Listed here are 6 point defects in crystals that contain platinum together with their density of states near the Fermi level and change in volume per atom, each obtained from an r2SCAN+rVV10 calculation in the unnamed plane-wave code.

\begin{tabular}{lrrrr}
\hline
crystal & crystal structure & defect & DOS within 0.4 eV of the Fermi level (states/eV per atom) & change in volume (\%) \\
\hline
Pt2Si & I4/mmm & Sn-doped, cell of 24 atoms & 0.35 & 2.5 \\
Ni3PtSi2Ge2 & Pm & 8.33\% Cu & 0.30 & 0.7 \\
Pt2Si3 & P6\_3/mmc & Au-doped, cell of 40 atoms & 0.26 & 0.6 \\
AlCuPt2 & P4/mmm & Ni-doped, cell of 32 atoms & 0.29 & -0.2 \\
AgAu2Pt3 & C2 & 16.7\% Li & 0.56 & -1.2 \\
PtSe2 & CdI2 type & Ru-doped, cell of 27 atoms & 0.28 & -3.5 \\
\hline
\end{tabular}

No crystal here exceeds AgAu2Pt3 with 16.7% Li in density of states near the Fermi level, and none falls below Au-doped Pt2Si3, whose value of 0.26 states/eV per atom compares with 0.56 states/eV per atom for AgAu2Pt3 with 16.7% Li. No consistent pattern links the change in volume per atom to the density of states near the Fermi level among these crystals.